**Crystals of space group R-3m that contain arsenic compared by mean nearest-neighbour distance and density**

Listed are 14 crystals of space group R-3m that contain arsenic together with their mean nearest-neighbour distance and density. The values were calculated in VASP with PBEsol. Unlike the other columns, the mean atomic mass is obtained from the formula alone and not from the calculations.

\begin{tabular}{lrrr}
\hline
crystal & mean atomic mass (u) & mean nearest-neighbour distance (Å) & density (g/cm³) \\
\hline
BAs & 43 & 1.907 & 5.159 \\
Al4As3 & 48 & 2.585 & 4.239 \\
AlAs & 51 & 2.472 & 3.562 \\
Mo2As2O & 72 & 2.108 & 6.077 \\
Zn2AsI & 83 & 2.684 & 6.401 \\
AgAsSe2 & 85 & 2.727 & 6.874 \\
Zr2AlRh4As & 87 & 2.629 & 9.285 \\
RbCd4As3 & 95 & 2.775 & 5.953 \\
Sn6As3P & 97 & 2.832 & 5.469 \\
CuAsTe2 & 98 & 2.775 & 7.345 \\
Cd2AsI & 107 & 2.864 & 6.811 \\
Hg2AsI & 151 & 2.890 & 9.446 \\
Tl4AsF & 152 & 2.692 & 9.899 \\
Hg6Sb3As & 164 & 2.798 & 9.284 \\
\hline
\end{tabular}

The mean atomic mass and the mean nearest-neighbour distance tend to increase together: where the mean atomic mass is higher, the mean nearest-neighbour distance is mostly larger too. One departure from this pattern concerns Tl4AsF and Sn6As3P. The mean atomic mass of Tl4AsF is higher (152 u against 97 u), while its mean nearest-neighbour distance is smaller (2.692 Å against 2.832 Å).

In the series Zn2AsI 2.684 Å, Cd2AsI 2.864 Å, Hg2AsI 2.890 Å, in which one element is replaced by the next member of its group, the mean nearest-neighbour distance increases at every step. The largest mean nearest-neighbour distance in the table belongs to Hg2AsI (2.890 Å), the smallest to BAs (1.907 Å).